The following table gives the mean nearest-neighbour distance and density for 8 crystals that contain oxygen. The values are results of PBEsol+U calculations run in Quantum ESPRESSO. Unlike the other columns, the mean atomic mass is derived from the formula alone and not from the calculations.

| crystal | mean nearest-neighbour distance (Å) | density (g/cm³) | mean atomic mass (u) |
|---|---|---|---|
| SiGeO4 (F-43m) | 1.63 | 2.42 | 27 |
| ZrTiO4 (Cmmm) | 1.99 | 4.85 | 34 |
| ScZnGaO4 (R3m) | 1.96 | 5.15 | 35 |
| SrMgHfTiO6 (F-43m) | 2.12 | 5.78 | 43 |
| HfSiO4 (F-43m) | 1.67 | 3.28 | 45 |
| BaTiO3 (R3m) | 2.09 | 6.11 | 47 |
| BaSrTiSnO6 (F-43m) | 2.15 | 6.24 | 49 |
| SrLaZnSbO6 (F-43m) | 2.14 | 6.69 | 51 |

The data suggest that mean nearest-neighbour distance and density are linked, in the sense that a higher density is mostly found together with a larger mean nearest-neighbour distance. Against this tendency, ZrTiO4 has a larger mean nearest-neighbour distance than ScZnGaO4 (1.99 Å and 1.96 Å) but a lower density (4.85 g/cm³ and 5.15 g/cm³). Of all crystals listed, SrLaZnSbO6 shows the highest density (6.69 g/cm³). At the other end of the range stands SiGeO4, with 2.42 g/cm³.